### Table of minimum direct gap, lattice parameter a and density for crystals of space group I4/mmm

For this table I ran VASP with r2SCAN+D4 on 9 crystals of space group I4/mmm and took their minimum direct gap, lattice parameter a and density from the output. Keep in mind that the mean atomic mass is not a computed result. It is fixed by the composition.

| crystal | mean atomic mass (u) | minimum direct gap (eV) | a (Å) | density (g/cm³) |
|---|---|---|---|---|
| HgI | 163.75 | 2.211 | 4.96 | 7.494 |
| HgBr | 140.25 | 2.886 | 4.66 | 7.579 |
| HgCl | 118.02 | 3.351 | 4.46 | 7.120 |
| Bi2TeO2 | 115.51 | 1.454 | 3.98 | 9.564 |
| Bi2SeO2 | 105.79 | 1.832 | 3.88 | 9.574 |
| Bi2SO2 | 96.40 | 1.977 | 3.82 | 9.159 |
| BaO2 | 56.44 | 2.743 | 3.80 | 5.701 |
| HgF | 109.79 | 2.730 | 3.62 | 10.046 |
| LiCl | 21.20 | 6.653 | 3.48 | 1.764 |

Of all the crystals here, LiCl has the largest minimum direct gap, 6.653 eV, and Bi2TeO2 the smallest minimum direct gap, 1.454 eV. I see a general trend: a higher density usually comes with a smaller minimum direct gap. HgF and Bi2TeO2 don't fit the trend. Although HgF has the higher density (10.046 g/cm³ versus 9.564 g/cm³), its minimum direct gap is larger: 2.730 eV against 1.454 eV.